The formation energy and effective electron mass of 7 crystals of four elements follow. They were calculated with VASP, using SCAN.

| crystal | formation energy (eV/atom) | electron mass (mₑ) |
|---|---|---|
| YSc3InN5 (Imm2) | −1.6805 | 0.34 |
| MgZnCd2O4 (Amm2) | −1.7030 | 0.19 |
| TiPbBi2O6 (Pmm2) | −1.7503 | 0.57 |
| La3AgSiS7 (P6_3) | −1.8840 | 0.99 |
| Sr2NiWO6 (Fm-3m) | −2.6846 | 2.60 |
| ZrAl2PbO6 (R32) | −2.9006 | 1.29 |
| KLaHf2O6 (Amm2) | −3.6645 | 0.62 |

The formation energy is highest for YSc3InN5, −1.6805 eV/atom, and lowest for KLaHf2O6, −3.6645 eV/atom. There is a negative tendency. Where the formation energy is higher, the effective electron mass is mostly smaller. Compare Sr2NiWO6 and KLaHf2O6. The formation energy of Sr2NiWO6 is higher: −2.6846 eV/atom against −3.6645 eV/atom. But its effective electron mass is larger: 2.60 mₑ against 0.62 mₑ.